PET-MAD-S 1.6+D3(BJ) calculations in UPET gave the density, volume per atom and formation energy listed here for 15 crystals that contain caesium. No calculation is needed for the mean atomic mass: the formula gives it.

<table>
<tr><th>crystal</th><th>structure</th><th>mean atomic mass (u)</th><th>density (g/cm³)</th><th>volume per atom (Å³)</th><th>formation energy (eV/atom)</th></tr>
<tr><td>Cs2Ba2Br3Cl3</td><td>Pmm2</td><td>89</td><td>3.28</td><td>44.949</td><td>−2.5464</td></tr>
<tr><td>CsRbSnCl6</td><td>F-43m</td><td>61</td><td>3.46</td><td>29.302</td><td>−1.8522</td></tr>
<tr><td>Cs2GeCl6</td><td>Fm-3m</td><td>61</td><td>3.46</td><td>29.355</td><td>−1.7418</td></tr>
<tr><td>Cs2SnCl6</td><td>Fm-3m</td><td>66</td><td>3.60</td><td>30.566</td><td>−1.8745</td></tr>
<tr><td>CsRb4Ca2As3</td><td>I4/mmm</td><td>78</td><td>3.62</td><td>35.798</td><td>−0.7445</td></tr>
<tr><td>Cs2AgSbCl6</td><td>Fm-3m</td><td>71</td><td>3.90</td><td>30.142</td><td>−1.5755</td></tr>
<tr><td>CsHF2</td><td>I4/mcm</td><td>43</td><td>4.00</td><td>17.843</td><td>−2.4550</td></tr>
<tr><td>Cs4RbCa2As3</td><td>I4/mmm</td><td>92</td><td>4.04</td><td>37.867</td><td>−0.7319</td></tr>
<tr><td>CsPbCl3</td><td>cubic perovskite</td><td>89</td><td>4.12</td><td>35.946</td><td>−1.8273</td></tr>
<tr><td>Cs7KF8</td><td>Fm-3m</td><td>70</td><td>4.51</td><td>25.781</td><td>−2.9196</td></tr>
<tr><td>Cs2SnBr6</td><td>Fm-3m</td><td>96</td><td>4.56</td><td>34.970</td><td>−1.6553</td></tr>
<tr><td>Cs2AgSbBr6</td><td>Fm-3m</td><td>97</td><td>4.69</td><td>34.549</td><td>−1.4170</td></tr>
<tr><td>Cs2GeF6</td><td>P-3m1</td><td>50</td><td>4.74</td><td>17.615</td><td>−3.0584</td></tr>
<tr><td>CsCdBr3</td><td>P6_3/mmc</td><td>97</td><td>4.76</td><td>33.845</td><td>−1.6796</td></tr>
<tr><td>Cs2AgSbI6</td><td>Fm-3m</td><td>126</td><td>4.96</td><td>42.080</td><td>−1.1801</td></tr>
</table>

Where the volume per atom is larger, the mean atomic mass tends to be higher too. The trend fails for Cs2Ba2Br3Cl3 against Cs2AgSbBr6. With the larger volume per atom (44.949 Å³ against 34.549 Å³), Cs2Ba2Br3Cl3 has the lower mean atomic mass (89 u against 97 u).

Whether every crystal here can be made is not shown by such calculations, and some exist only on paper.